Table entries give the density of states near the Fermi level and work function for 10 films that contain boron. These values come from r2SCAN calculations carried out in VASP 6.6.1. The crystal structures had been relaxed with PBE before these calculations.

```
crystal         crystal structure    film  DOS within 0.2 eV of the Fermi level (states/eV per atom)  work function (eV)
VB2(11-20)                 P6/mmm   7.5 Å                                                        0.3                5.24
B4AsPN2(11-20)               P3m1   4.4 Å                                                        0.1                5.24
OsB2(100)                    Pmmn   7.2 Å                                                        0.3                5.10
B2AsN(010)                   C2/m   3.9 Å                                                        0.2                4.85
YCo2B2(101)                I4/mmm  13.3 Å                                                        0.4                4.83
LuNi2B2C(100)              I4/mmm   3.5 Å                                                        0.5                4.58
V3B2(100)                  P4/mbm   8.6 Å                                                        0.6                4.11
YNi2B2C(100)               I4/mmm   5.3 Å                                                        0.5                4.08
VB(001)                      Cmcm   5.9 Å                                                        0.4                3.99
LaNiBN(100)                P4/nmm   7.5 Å                                                        0.5                2.94
```

The density of states near the Fermi level ranges from 0.1 states/eV per atom for B4AsPN2(11-20) to 0.6 states/eV per atom for V3B2(100). Where the density of states near the Fermi level is higher, the work function is mostly smaller. LuNi2B2C(100) and VB(001) run against this tendency. LuNi2B2C(100) has the higher density of states near the Fermi level (0.5 states/eV per atom against 0.4 states/eV per atom), yet its work function is larger (4.58 eV against 3.99 eV). V3B2(100) and LaNiBN(100) form a second exception. V3B2(100) has the higher density of states near the Fermi level of the two, at 0.6 states/eV per atom against 0.5 states/eV per atom. Its work function, however, is larger than that of LaNiBN(100), at 4.11 eV against 2.94 eV. Averaged over the 3 crystals that contain nickel, the density of states near the Fermi level is 0.5 states/eV per atom. The remaining crystals average 0.3 states/eV per atom.